The following table contains density and mean nearest-neighbour distance for 7 crystals of space group I-4m2. The values were calculated with UPET 0.3.1 at the PET-MAD-S 1.6 level. The mean atomic mass is not a result of the calculations but follows directly from the formula.

| crystal | density (g/cm³) | mean atomic mass (u) | mean nearest-neighbour distance (Å) |
|---|---|---|---|
| KNaPdH4 | 2.54 | 25 | 1.95 |
| Zr2HfTiN4 | 8.42 | 58 | 2.22 |
| AlGa4P5 | 3.77 | 46 | 2.36 |
| Ga5As4P | 5.06 | 68 | 2.43 |
| Ga2In3P5 | 4.53 | 64 | 2.47 |
| Cd3Te2Se | 5.62 | 112 | 2.76 |
| ScInGeTe4 | 5.82 | 106 | 2.95 |

The largest mean nearest-neighbour distance in the table is found for ScInGeTe4 (2.95 Å), the smallest for KNaPdH4 (1.95 Å). Where the mean atomic mass is higher, the mean nearest-neighbour distance is, as a rule, larger too. An exception is formed by Zr2HfTiN4 and AlGa4P5: the mean atomic mass of Zr2HfTiN4 (58 u) is higher than that of AlGa4P5 (46 u), yet its mean nearest-neighbour distance (2.22 Å) is smaller than that of AlGa4P5 (2.36 Å).